This table gives the densities of states near the Fermi level for 10 crystals of space group P4/nmm. The values come from calculations with PBEsol, done in SIESTA. The structures used here come from an earlier relaxation with r2SCAN. The column with the mean atomic mass is not a computed result. It is derived from the formula.

```
crystal   DOS within 0.2 eV of the Fermi level (states/eV per atom)  mean atomic mass (u)
BaMgGa                                                        0.715                    77
PdMoGe                                                        0.630                    92
TiCu                                                          0.619                    56
ZrAu                                                          0.535                   144
TiAu                                                          0.520                   122
LaPt2Si2                                                      0.515                   117
ZrHfN2                                                        0.300                    74
SrSnP                                                         0.269                    79
La2BiN                                                        0.152                   125
BaMgSi                                                        0.109                    63
```

In this table, the mean atomic mass and the density of states near the Fermi level show no clear relation. The density of states near the Fermi level is highest for BaMgGa, with 0.715 states/eV per atom. It is lowest for BaMgSi, with 0.109 states/eV per atom.